## Distance to the site's neighbours and maximum gap near the Fermi level of point defects in crystals that contain phosphorus

For 8 point defects in crystals that contain phosphorus, distance to the site's neighbours and maximum gap near the Fermi level were calculated with PBEsol using VASP 6.6.1. The results are tabulated below.

```json
[
  {"crystal": "MgSnP2S6", "crystal structure": "–", "defect": "Si-doped, sheet, cell of 30 atoms", "mean distance to neighbours (Å)": 2.15, "max. gap near the Fermi level (eV)": 1.577},
  {"crystal": "CdP2", "crystal structure": "Pna2_1", "defect": "Ge-doped, cell of 24 atoms", "mean distance to neighbours (Å)": 2.31, "max. gap near the Fermi level (eV)": 0.950},
  {"crystal": "Al4SbAs2P", "crystal structure": "Pm", "defect": "12.5% Ge", "mean distance to neighbours (Å)": 2.44, "max. gap near the Fermi level (eV)": 0.784},
  {"crystal": "Al2GaP3", "crystal structure": "Imm2", "defect": "Sn-doped, −2% biaxial strain in the (100) plane, cell of 30 atoms", "mean distance to neighbours (Å)": 2.52, "max. gap near the Fermi level (eV)": 0.886},
  {"crystal": "Al3GaAs2P2", "crystal structure": "Cm", "defect": "Cd-doped, cell of 32 atoms", "mean distance to neighbours (Å)": 2.53, "max. gap near the Fermi level (eV)": 1.349},
  {"crystal": "GaInAsP", "crystal structure": "P-4m2", "defect": "Cd-doped, +1.5% biaxial strain in the (001) plane, cell of 32 atoms", "mean distance to neighbours (Å)": 2.57, "max. gap near the Fermi level (eV)": 0.237},
  {"crystal": "Al2AsP", "crystal structure": "R3m", "defect": "Sn-doped, cell of 28 atoms", "mean distance to neighbours (Å)": 2.59, "max. gap near the Fermi level (eV)": 1.290},
  {"crystal": "AlGaInP3", "crystal structure": "Imm2", "defect": "Sb-doped, cell of 30 atoms", "mean distance to neighbours (Å)": 2.66, "max. gap near the Fermi level (eV)": 1.301}
]
```

The maximum gap near the Fermi level varies without clear regard to the distance to the site's neighbours.